This table holds calculated values, not measured ones: the densities of states near the Fermi level of 10 crystals that contain iridium, obtained with r2SCAN in the unnamed plane-wave code. Before these calculations, I relaxed the crystal structures with PBE. Unlike the other columns, the mean atomic mass follows from the formula alone.

| crystal | DOS within 0.2 eV of the Fermi level (states/eV per atom) | mean atomic mass (u) |
|---|---|---|
| Al4CoCu2Ir (Cmm2) | 0.08 | 60.77 |
| Ni3IrSi2Ge2 (I4mm) | 0.23 | 71.22 |
| NiIr2Si6 (Immm) | 0.24 | 67.96 |
| IrMoO5 (Amm2) | 0.25 | 52.60 |
| LaIrSi3 (I4mm) | 0.31 | 83.08 |
| Al4CuIr (R-3m) | 0.33 | 60.62 |
| NiPtIr3Si5 (P4mm) | 0.49 | 97.09 |
| Cu3Ir (R-3m) | 0.57 | 95.71 |
| TiCo3Ir3Mo (Pm) | 0.64 | 112.16 |
| Ag2Ir3Ru5 (Cmmm) | 0.99 | 129.78 |

On the whole, the density of states near the Fermi level is higher where the mean atomic mass is higher, though not in every case. The tendency does not hold for Ni3IrSi2Ge2 and Al4CuIr. The mean atomic mass of Ni3IrSi2Ge2 is 71.22 u and that of Al4CuIr is 60.62 u, but the density of states near the Fermi level of Ni3IrSi2Ge2, 0.23 states/eV per atom, is lower than the 0.33 states/eV per atom of Al4CuIr.

These calculations cannot tell us whether every one of these crystals can actually be made. Some are known only on paper.